# Films with (110) faces: density of states near the Fermi level and work function

Values of density of states near the Fermi level and work function for 7 films with (110) faces are given below. They were calculated with SIESTA at the LDA level. The geometries used here come from a prior PBE relaxation.

```json
[
  {"crystal": "NiCuIrRu(110)", "crystal structure": "Pmm2", "film": "4.4 Å", "DOS within 0.2 eV of the Fermi level (states/eV per atom)": 1.4, "work function (eV)": 5.345},
  {"crystal": "Fe2CoNi(110)", "crystal structure": "P4/mmm", "film": "4.1 Å", "DOS within 0.2 eV of the Fermi level (states/eV per atom)": 0.9, "work function (eV)": 4.855},
  {"crystal": "AlRh(110)", "crystal structure": "CsCl type", "film": "6.4 Å", "DOS within 0.2 eV of the Fermi level (states/eV per atom)": 0.5, "work function (eV)": 4.845},
  {"crystal": "Fe2CoPd(110)", "crystal structure": "P4/mmm", "film": "3.9 Å", "DOS within 0.2 eV of the Fermi level (states/eV per atom)": 0.9, "work function (eV)": 4.810},
  {"crystal": "Mo(110)", "crystal structure": "bcc", "film": "20.1 Å", "DOS within 0.2 eV of the Fermi level (states/eV per atom)": 0.8, "work function (eV)": 4.465},
  {"crystal": "MnZn2Cu(110)", "crystal structure": "P4/mmm", "film": "7.7 Å", "DOS within 0.2 eV of the Fermi level (states/eV per atom)": 0.6, "work function (eV)": 4.062},
  {"crystal": "NaIn(110)", "crystal structure": "CsCl type", "film": "10.7 Å", "DOS within 0.2 eV of the Fermi level (states/eV per atom)": 0.5, "work function (eV)": 2.309}
]
```

NiCuIrRu(110) and NaIn(110) mark the two ends of the work function range. The value is 5.345 eV for NiCuIrRu(110) and 2.309 eV for NaIn(110). A larger work function tends to go with a higher density of states near the Fermi level. This is a tendency, not a strict rule.

Compare AlRh(110) with Mo(110). The work function is 4.845 eV for AlRh(110) and 4.465 eV for Mo(110). The density of states near the Fermi level is 0.5 states/eV per atom for AlRh(110) and 0.8 states/eV per atom for Mo(110), so AlRh(110) has the lower density of states near the Fermi level despite its larger work function. AlRh(110) and Fe2CoPd(110) are close in work function (4.845 eV, 4.810 eV) but not in density of states near the Fermi level (0.5 states/eV per atom, 0.9 states/eV per atom).